## The density and bulk modulus of crystals of space group Pm-3m compared

The density and bulk modulus of 9 crystals of space group Pm-3m were calculated with PBEsol in the unnamed code, and the results are collected in the following table. The mean atomic mass is simply obtained from the formula of each crystal, not from the calculations.

```
crystal	mean atomic mass (u)	density (g/cm³)	bulk modulus (GPa)
Si4Ge3Sn	56.1	5.02	86.2
Ni3PdSi8	42.3	5.09	151.2
Ga3AlAs4	67.0	6.01	84.7
SbO	68.9	6.96	118.0
LiAg2Sn	85.3	8.05	70.2
Nb4CN3	53.2	8.31	331.6
HfNb3N4	64.2	9.93	320.4
TaMo3C4	64.6	10.35	354.6
TiTa3C4	79.8	12.39	328.9
```

The bulk modulus and the density tend to rise together: where the bulk modulus is higher, the density is usually higher too. A case that runs against it is Ni3PdSi8, whose bulk modulus of 151.2 GPa exceeds the 70.2 GPa of LiAg2Sn, while its density of 5.09 g/cm³ is lower than the value for LiAg2Sn, 8.05 g/cm³. The bulk modulus is highest for TaMo3C4, at 354.6 GPa, and lowest for LiAg2Sn, at 70.2 GPa.